We calculated the mean nearest-neighbour distances of 14 crystals of space group Pmn2_1 with PET-OMAD-S, running the calculations in UPET 0.3.1. The table gathers the results. Note the difference in origin: the mean atomic mass follows from the formula, not from the calculations.

| crystal | mean nearest-neighbour distance (Å) | mean atomic mass (u) |
|---|---|---|
| AuIrGe2 | 2.476 | 133.61 |
| ZnCdTe2 | 2.676 | 108.25 |
| In2SbAs | 2.681 | 106.58 |
| InPd2As | 2.587 | 100.65 |
| InPd2Ge | 2.567 | 100.07 |
| NiIrGe2 | 2.403 | 99.04 |
| InAlSb2 | 2.699 | 96.33 |
| Ta2Nb2TeC2S | 2.364 | 91.42 |
| Ga2SbAs | 2.498 | 84.03 |
| AlGaInAs3 | 2.480 | 72.72 |
| GaAlAs2 | 2.453 | 61.64 |
| CdZnS2 | 2.368 | 60.48 |
| ZnCdO2 | 2.017 | 52.45 |
| CoNiSi2 | 2.254 | 43.45 |

Of all the crystals listed, InAlSb2 has the largest mean nearest-neighbour distance and ZnCdO2 the smallest mean nearest-neighbour distance, with 2.699 Å and 2.017 Å. In this table, mean atomic mass and mean nearest-neighbour distance tend to move in the same direction, with a higher mean atomic mass in most cases pairing with a larger mean nearest-neighbour distance. The trend breaks for AuIrGe2 and InAlSb2: AuIrGe2 has a higher mean atomic mass (133.61 u, against 96.33 u for InAlSb2), but the mean nearest-neighbour distance of AuIrGe2 is smaller, at 2.476 Å against 2.699 Å.